Listed below are 8 crystals of space group Cm with their band gap and effective electron mass, as calculated with PBEsol in GPAW. Mean atomic masses were taken from the composition given by each formula and were not part of the calculated results.

```
crystal	band gap (eV)	electron mass (mₑ)	mean atomic mass (u)
AlCdAgTe3	0.4	0.078	105.0
In4I2BrCl	0.8	0.181	103.6
Al4In4SbAs3P4	0.5	0.086	64.9
Al5Sb2As3	0.9	0.334	60.3
YScInN3	1.0	0.360	48.5
MgGe2SnN4	0.8	0.580	43.0
ZnAl4CdO8	2.0	0.346	29.6
ScInC3N6	1.5	1.402	25.4
```

A larger band gap mostly went together with a lower mean atomic mass. An exception was Al5Sb2As3: its band gap of 0.9 eV was larger than the 0.8 eV of MgGe2SnN4, yet its mean atomic mass, 60.3 u, was higher than that of MgGe2SnN4, 43.0 u. Of the crystals listed, ZnAl4CdO8 had the largest band gap, 2.0 eV, and AlCdAgTe3 had the smallest band gap, 0.4 eV.